Calculated mean nearest-neighbour distance, surface energy, ionisation energy and band gap of films with (010) faces

We calculated the mean nearest-neighbour distance, surface energy, ionisation energy and band gap of 10 films with (010) faces with PBEsol. The runs were done in GPAW. The table shows the results.

| crystal | crystal structure | film | mean nearest-neighbour distance (Å) | surface energy (J/m²) | ionisation energy (eV) | band gap (eV) |
|---|---|---|---|---|---|---|
| Si2GeSnC2(010) | Cm | 6.9 Å | 1.97 | 1.34 | 4.812 | 0.232 |
| RbHfAgTe3(010) | P2_1/m | 12.5 Å | 2.87 | 0.34 | 4.688 | 0.951 |
| CsInTe3(010) | P2_1/c | 19.9 Å | 2.99 | 0.10 | 4.272 | 1.092 |
| Ga4SbAs3(010) | Cm | 8.2 Å | 2.46 | 0.52 | 5.070 | 1.160 |
| NaLiY2Se4(010) | C2/m | 10.1 Å | 2.74 | 0.83 | 4.666 | 1.371 |
| Bi3SbTe3S3(010) | Cm | 4.2 Å | 2.60 | 0.24 | 5.100 | 1.641 |
| CdPbO2(010) | P2_1/m | 6.0 Å | 2.07 | 0.44 | 5.010 | 1.944 |
| ZnBeTeS(010) | Cm | 9.7 Å | 2.23 | 0.35 | 5.666 | 1.964 |
| ZnCd3Se2S2(010) | Cm | 6.2 Å | 2.42 | 0.38 | 5.966 | 1.979 |
| BiF3(010) | Pnma | 7.2 Å | 2.24 | 0.34 | 8.314 | 4.405 |

The ionisation energy and the band gap tend to rise together. A higher ionisation energy mostly goes with a larger band gap. Si2GeSnC2(010) is an exception. Its ionisation energy is higher than that of CsInTe3(010) (4.812 eV against 4.272 eV). But its band gap is smaller: 0.232 eV against 1.092 eV. The band gap ranges from 0.232 eV for Si2GeSnC2(010) to 4.405 eV for BiF3(010).